## Calculated density, volume per atom and formation energy for crystals of space group R-3m

Listed here are 8 crystals of space group R-3m with their density, volume per atom and formation energy, as calculated with SevenNet-l3i5 in SevenNet.

\begin{tabular}{lrrr}
\hline
crystal & density (g/cm³) & volume per atom (Å³) & formation energy (eV/atom) \\
\hline
MgGeN2 & 5.3 & 9.8 & -0.3673 \\
NaBiTe2 & 6.0 & 33.6 & -0.5525 \\
SrAg4Sb2 & 7.5 & 24.1 & -0.3159 \\
Pb2TeSe & 7.9 & 32.7 & -0.4929 \\
ZrGeO4 & 6.0 & 10.5 & -2.0961 \\
Mg3Zn2O5 & 4.8 & 9.9 & -2.1395 \\
ZrSiO4 & 5.3 & 9.6 & -2.3804 \\
NbVC2 & 6.8 & 10.3 & -0.4546 \\
\hline
\end{tabular}

- Where one crystal has a larger volume per atom than another, its density is usually higher too.
- NaBiTe2 has a larger volume per atom than SrAg4Sb2 (33.6 Å³ against 24.1 Å³), yet its density is lower: 6.0 g/cm³ against 7.5 g/cm³.
- Dividing the mean atomic mass by the volume per atom gives the density. If the mass is in u and the volume in Å³, the result times 1.6605 is the density in g/cm³.
- I compared the 3 crystals that contain oxygen with the remainder. Their mean density is 5.4 g/cm³, that of the others 6.7 g/cm³.